### A look at gap between filled and empty levels and maximum atomic spin moment in gold-doped crystals

Collected below are 6 gold-doped crystals and their gap between filled and empty levels and maximum atomic spin moment, each value the result of an HSE06 calculation in VASP 6.6.1. The atoms sit where a prior relaxation with r2SCAN placed them.

| crystal | crystal structure | defect | gap between filled and empty levels (eV) | max. spin moment of an atom (μB) |
|---|---|---|---|---|
| ZnSiO3 | R-3 | Au-doped, cell of 40 atoms | 1.6 | 0.60 |
| GaN | zinc blende | Au-doped, cell of 32 atoms | 0.0 | 0.50 |
| Ba6Ni5O15 | R32 | Au-doped, cell of 26 atoms | 1.7 | 1.69 |
| CdS | wurtzite | Au-doped, cell of 36 atoms | 0.7 | 0.27 |
| Si3N4 | P31c | Au-doped, cell of 28 atoms | 0.0 | 0.42 |
| BiFeO3 | R3c | Au-doped, cell of 40 atoms | 2.3 | 4.12 |

Au-doped BiFeO3 tops the list for maximum atomic spin moment with 4.12 μB, while Au-doped CdS comes last with 0.27 μB. By and large, the larger the gap between filled and empty levels, the larger the maximum atomic spin moment. The tendency has exceptions, among them Au-doped CdS and Au-doped GaN. Although the gap between filled and empty levels of Au-doped CdS is larger, at 0.7 eV against 0.0 eV, its maximum atomic spin moment is smaller: 0.27 μB against 0.50 μB. Among the 3 crystals that contain oxygen, the mean maximum atomic spin moment is 2.14 μB. For all the others it is 0.40 μB.